**Computed band gap, formation energy, effective electron mass and effective hole mass for a set of crystals of space group P4/mbm**

Using VASP 6.6.1 with PBEsol, I calculated the band gap, formation energy, effective electron mass and effective hole mass of 9 crystals of space group P4/mbm, and these are the values.

| crystal | band gap (eV) | formation energy (eV/atom) | electron mass (mₑ) | hole mass (mₑ) |
|---|---|---|---|---|
| CsGeI3 | 0.3 | -1.0169 | 0.07 | 0.035 |
| Cs2IF | 3.2 | -2.1205 | 0.36 | 0.735 |
| GaTlTeSe | 0.4 | -0.4235 | 0.40 | 0.435 |
| Sr2GaSbO6 | 0.8 | -2.3324 | 0.27 | 1.338 |
| CsPbI3 | 1.3 | -1.1815 | 0.17 | 0.189 |
| La2AlGaO6 | 3.5 | -3.1255 | 0.59 | 1.450 |
| Cs2ClF | 4.8 | -2.2839 | 0.40 | 1.284 |
| LiTaO3 | 2.4 | -2.7006 | 0.44 | 1.758 |
| Cs2BrF | 4.0 | -2.2279 | 0.37 | 1.025 |

The effective electron mass ranges from 0.07 mₑ for CsGeI3 to 0.59 mₑ for La2AlGaO6. As a tendency, I see a larger effective hole mass in the crystals whose effective electron mass is larger. GaTlTeSe and Sr2GaSbO6 go against this. GaTlTeSe has the larger effective electron mass of the two (0.40 mₑ against 0.27 mₑ), but its effective hole mass of 0.435 mₑ is smaller than the 1.338 mₑ of Sr2GaSbO6.